Below are density of states near the Fermi level and maximum atomic spin moment of 11 bismuth-doped crystals. All values were calculated with PBEsol using VASP 6.6.1.

```
crystal   crystal structure                             defect  DOS within 0.4 eV of the Fermi level (states/eV per atom)  max. spin moment of an atom (μB)
Nb3ReSe8                  –  Bi-doped, sheet, cell of 36 atoms                                                       0.37                              0.15
CoNiO2                 R-3m         Bi-doped, cell of 28 atoms                                                       0.64                              0.49
TiVO4               P-42_1m         Bi-doped, cell of 24 atoms                                                       0.32                              0.78
FeSb3                  Im-3         Bi-doped, cell of 32 atoms                                                       0.74                              0.89
Al2NiO4              spinel         Bi-doped, cell of 28 atoms                                                       0.30                              1.46
UOs2Si2              I4/mmm         Bi-doped, cell of 40 atoms                                                       1.21                              1.64
Fe3Sn              P6_3/mmc         Bi-doped, cell of 24 atoms                                                       0.76                              2.29
FeNi3            Cu3Au type         Bi-doped, cell of 32 atoms                                                       0.97                              2.87
SrFeO2               P4/mmm         Bi-doped, cell of 32 atoms                                                       0.46                              3.03
GeFe2O4              spinel         Bi-doped, cell of 28 atoms                                                       0.43                              3.63
MnCuSb                I-4m2         Bi-doped, cell of 24 atoms                                                       0.41                              3.85
```

The maximum atomic spin moment ranges from 0.15 μB for Bi-doped Nb3ReSe8 to 3.85 μB for Bi-doped MnCuSb. In this set, maximum atomic spin moment shows no clear dependence on density of states near the Fermi level. The 5 crystals that contain iron have a mean maximum atomic spin moment of 2.54 μB, the others one of 1.40 μB.